### Surface energy and work function across films that contain silver

In this section we look at 7 films that contain silver, whose surface energy and work function were calculated with PBEsol in CP2K 2026.2 and are given in the table below.

```
crystal,crystal structure,film,surface energy (J/m²),work function (eV)
Ag2PdSn(010),P2_1/m,4.7 Å,0.87,4.5
Li2InAg(110),F-43m,4.6 Å,0.83,3.6
Al5Ag(100),C2/m,14.1 Å,0.94,4.1
CdAg3(100),Pnnm,10.0 Å,1.03,4.5
Li2AgP(0001),P6_3/mmc,11.4 Å,0.53,2.0
Cu3AgPt2(010),Amm2,3.7 Å,1.78,4.8
Ag3Au(111),Cu3Au type,9.4 Å,1.03,4.8
```

The table suggests that the work function generally follows the surface energy: crystals whose surface energy is higher mostly have a work function that is larger too. Al5Ag(100) is one case that doesn't fit. Its surface energy of 0.94 J/m² is higher than the 0.87 J/m² of Ag2PdSn(010). Its work function of 4.1 eV is smaller than the 4.5 eV of Ag2PdSn(010). The surface energy ranges from 0.53 J/m² for Li2AgP(0001) up to 1.78 J/m² for Cu3AgPt2(010).